Table of density of states near the Fermi level, change in volume per atom and distance to the site's neighbours for point defects in crystals that contain zirconium

Listed are 13 point defects in crystals that contain zirconium with their density of states near the Fermi level, change in volume per atom and distance to the site's neighbours, each calculated with PBEsol in VASP.

| crystal | crystal structure | defect | DOS within 0.4 eV of the Fermi level (states/eV per atom) | change in volume (%) | mean distance to neighbours (Å) |
|---|---|---|---|---|---|
| Zr3Hf2Al | R32 | Ta-doped, cell of 24 atoms | 0.90 | -0.92 | 3.077 |
| Zr2V3Fe | R-3m | Na-doped, cell of 24 atoms | 1.11 | 0.02 | 3.027 |
| ZrHf3Al2N2 | P3m1 | 25% Ga | 0.34 | -0.46 | 3.022 |
| ZrV2 | I4_1/amd | 25% Ta, +2.4% biaxial strain in the (001) plane | 1.64 | -1.47 | 3.016 |
| Zr5Sb4 | P6_3/mcm | 10% Hf | 0.59 | -0.24 | 2.972 |
| ZrZn2Al | P4/mmm | 25% Cd | 0.41 | 2.08 | 2.894 |
| ZrNi2 | cubic Laves | 12.5% Sc | 0.96 | -0.31 | 2.875 |
| ZrTiRuN3 | P3m1 | 8.33% S | 0.33 | 6.15 | 2.393 |
| Zr5CN4 | R-3m | 5% Hf | 0.29 | -0.21 | 2.282 |
| ZrHf5N6 | P2/m | 8.33% C | 0.28 | 0.67 | 2.243 |
| ZrC | rock salt | W-doped, cell of 32 atoms | 0.21 | -1.66 | 2.239 |
| Zr5TiN6 | P-6m2 | 20% Nb | 0.32 | -2.26 | 2.208 |
| ZrTiH2 | Pmmm | W-doped, cell of 32 atoms | 0.58 | -0.85 | 1.837 |

In the table, the largest distance to the site's neighbours belongs to Ta-doped Zr3Hf2Al (3.077 Å) and the smallest distance to the site's neighbours to W-doped ZrTiH2 (1.837 Å). As a tendency, crystals whose density of states near the Fermi level is higher also have a larger distance to the site's neighbours. An exception is ZrNi2 with 12.5% Sc: its density of states near the Fermi level is higher than that of ZrHf3Al2N2 with 25% Ga (0.96 states/eV per atom against 0.34 states/eV per atom), yet its distance to the site's neighbours is smaller (2.875 Å against 3.022 Å). A mean distance to the site's neighbours of 2.146 Å holds for the 3 crystals that contain titanium, and one of 2.765 Å for the others. Although the density of states near the Fermi level of Zr5Sb4 with 10% Hf (0.59 states/eV per atom) is close to that of W-doped ZrTiH2 (0.58 states/eV per atom), their distance to the site's neighbours differs clearly: 2.972 Å against 1.837 Å.